### A look at band gaps across crystals of space group I-4

Below you'll find the band gaps of 10 crystals of space group I-4. Everything was calculated in GPAW 26.7.0 at the HSE06@PBE level. Before any of this, the crystal structures were relaxed using PBEsol. The mean atomic mass follows directly from the chemical formula, so no calculation was needed for it.

```
crystal     band gap (eV)  mean atomic mass (u)
KLi3H8N4             3.67                   7.8
ZrGeSn2O8            3.90                  44.1
YTaGe2O8             5.36                  45.3
Zr2HfGeO8            6.25                  46.8
Zr5HfN8              2.72                  53.3
TlAsO4               3.02                  57.2
MgZrHfPbO6           4.60                  59.7
GaInCdSe4            1.90                  87.5
Ga5Sb4As             0.76                  91.1
ZnCd2HgTe4           1.21                 125.1
```

Band gap and mean atomic mass mostly pull in opposite directions in this table. It doesn't hold for Zr2HfGeO8 compared with KLi3H8N4. Its band gap is larger (6.25 eV against 3.67 eV), yet its mean atomic mass, at 46.8 u, is higher than that of KLi3H8N4, at 7.8 u. Of the crystals listed, 3 contain germanium. Their band gap averages 5.17 eV, against 2.55 eV for the remaining ones.